Calculated band gaps of crystals of space group C2

In this section I turn to 12 crystals of space group C2. Their band gaps, as listed below, come from calculations with HSEsol that I carried out in VASP. Before these calculations, I relaxed the structures with a different method, PBEsol. The column of mean atomic masses stands apart from the others: its values follow from the composition alone.

```
crystal,mean atomic mass (u),band gap (eV)
Ta3NbP4,94.96,0.000
ZrHfSe2S2,81.96,2.335
Nb2ZnCdS7,53.46,1.307
HfTiO4,48.39,3.970
WGe3O8,44.14,2.170
ZrHfTi2O8,41.12,4.002
LiAl4Ag3O8,35.40,2.750
LuScSi2O7,35.28,6.647
WSi3O8,33.01,2.729
Al3AsP2O12,22.77,6.368
Li4ZrTiO6,21.90,4.571
Li6HS2Br,18.67,4.086
```

The largest band gap in the table belongs to LuScSi2O7 and the smallest to Ta3NbP4. A higher mean atomic mass goes, in most cases, with a smaller band gap. Consider ZrHfTi2O8 and WSi3O8. The mean atomic mass is 41.12 u for ZrHfTi2O8 and 33.01 u for WSi3O8, so ZrHfTi2O8 has the higher mean atomic mass. Its band gap, however, is larger: 4.002 eV, as against 2.729 eV. Similar mean atomic masses do not imply similar band gaps, as LiAl4Ag3O8 and LuScSi2O7 show: 35.40 u and 35.28 u in mean atomic mass, but 2.750 eV and 6.647 eV in band gap. The 8 crystals that contain oxygen have a mean band gap of 4.151 eV, the others one of 1.932 eV.